## Table of formation energy, Fermi velocity and density of states near the Fermi level for crystals of space group I4/mmm that contain tin

For 11 crystals of space group I4/mmm that contain tin, the table gives the formation energy, Fermi velocity and density of states near the Fermi level as calculated with PBEsol in VASP 6.6.1.

| crystal | formation energy (eV/atom) | mean Fermi velocity (×10⁵ m/s) | DOS within 0.2 eV of the Fermi level (states/eV per atom) |
|---|---|---|---|
| Al3Sn | 0.13 | 13.244 | 0.44 |
| In3Sn | 0.00 | 11.986 | 0.43 |
| Au2Sn | -0.12 | 11.413 | 0.26 |
| Cu2Sn | 0.06 | 11.085 | 0.26 |
| CuSn2 | 0.05 | 9.925 | 0.39 |
| AgSn2 | 0.00 | 9.825 | 0.39 |
| AuSn2 | -0.10 | 9.741 | 0.34 |
| Ag3Sn | -0.03 | 9.351 | 0.28 |
| Au3Sn | -0.07 | 8.948 | 0.25 |
| Na3Sn | -0.15 | 6.932 | 0.34 |
| V2Sn | -0.13 | 3.270 | 0.67 |

On the whole, the crystals with the higher formation energy also have the higher Fermi velocity. The tendency fails for AgSn2 against Au2Sn: the formation energy of AgSn2 is higher (0.00 eV/atom versus -0.12 eV/atom), and still its Fermi velocity is lower (9.825 ×10⁵ m/s versus 11.413 ×10⁵ m/s).

Compare also Cu2Sn and In3Sn: the formation energy is 0.06 eV/atom for Cu2Sn and 0.00 eV/atom for In3Sn, so Cu2Sn has the higher formation energy. The Fermi velocity, however, is lower for Cu2Sn (11.085 ×10⁵ m/s) than for In3Sn (11.986 ×10⁵ m/s). Going down the group in CuSn2 0.05 eV/atom, AgSn2 0.00 eV/atom, AuSn2 -0.10 eV/atom, the formation energy decreases every time.